We use GPAW with PBE+D3(BJ) to calculate the maximum gap near the Fermi level and maximum shift of a host atom of 9 point defects in crystals that contain tin. The table shows the results.

```
crystal     crystal structure                                                defect  max. gap near the Fermi level (eV)  max. shift of a host atom (Å)
Sn3SeS5                  P3m1     Se-on-Sn antisite (site 2 of 3), cell of 36 atoms                                 0.8                          0.024
ZrHfSn2S8                P3m1                      H interstitial, cell of 37 atoms                                 0.7                          0.201
Hf3SnS8                 P-3m1                      H interstitial, cell of 37 atoms                                 0.7                          0.214
SnSeS                    P3m1     Se-on-Sn antisite (site 1 of 2), cell of 24 atoms                                 0.6                          0.038
Sn3Se5S                  P3m1                           S vacancy, cell of 35 atoms                                 0.4                          0.685
TiSnS4                  P-3m1                    S-on-Sn antisite, cell of 24 atoms                                 0.3                          0.102
GeSn2Se6                 C2/m  Se vacancy (next to 2 Ge and 1 Sn), cell of 26 atoms                                 0.3                          0.294
ZrSn2Se2S4               P3m1                     Sn interstitial, cell of 37 atoms                                 0.3                          0.342
ZrSnSe2S2                  Pm                          Zr vacancy, cell of 23 atoms                                 0.2                          0.776
```

Of all the crystals here, the Se-on-Sn antisite in Sn3SeS5 shows the largest maximum gap near the Fermi level, at 0.8 eV, while the Zr vacancy in ZrSnSe2S2 shows the smallest maximum gap near the Fermi level, at 0.2 eV. Most crystals follow one pattern here: the larger the maximum gap near the Fermi level, the smaller the maximum shift of a host atom.

The H interstitial in Hf3SnS8 does not follow this trend. Its maximum gap near the Fermi level is larger than that of the S-on-Sn antisite in TiSnS4 (0.7 eV against 0.3 eV), but its maximum shift of a host atom is larger (0.214 Å against 0.102 Å). The S vacancy in Sn3Se5S and the Se vacancy in GeSn2Se6 also break the trend. The maximum gap near the Fermi level of the S vacancy in Sn3Se5S is larger (0.4 eV versus 0.3 eV), yet the S vacancy in Sn3Se5S has a larger maximum shift of a host atom, 0.685 Å against 0.294 Å.